# Results for crystals of three elements: bulk modulus, shear modulus, degree of spin polarisation near the Fermi level and maximum atomic spin moment

We calculated the bulk modulus, shear modulus, degree of spin polarisation near the Fermi level and maximum atomic spin moment of 7 crystals of three elements with PBE, using VASP, and collect the results here.

```
crystal	structure	bulk modulus (GPa)	shear modulus (GPa)	degree of spin polarisation (%)	max. spin moment of an atom (μB)
Mn6FePd	Pm-3	235	77.43	10.3	1.24
Cs2MoCl6	Fm-3m	9	3.64	100.0	1.65
TaVO4	Cmmm	203	93.57	95.5	1.76
FeRu2Sn	Heusler	202	88.08	58.1	3.11
MnNi2Si	Heusler	181	24.05	28.8	3.32
MnHgS2	P3m1	55	15.43	38.9	4.35
Eu3CdO4	Pm-3m	96	48.96	92.7	6.52
```

If you sort the crystals by bulk modulus, the shear modulus mostly increases along with it, though a few crystals break the pattern. The trend does not hold for Mn6FePd and TaVO4. With 235 GPa against 203 GPa, Mn6FePd has the higher bulk modulus, and still its shear modulus, at 77.43 GPa, is lower than that of TaVO4, at 93.57 GPa.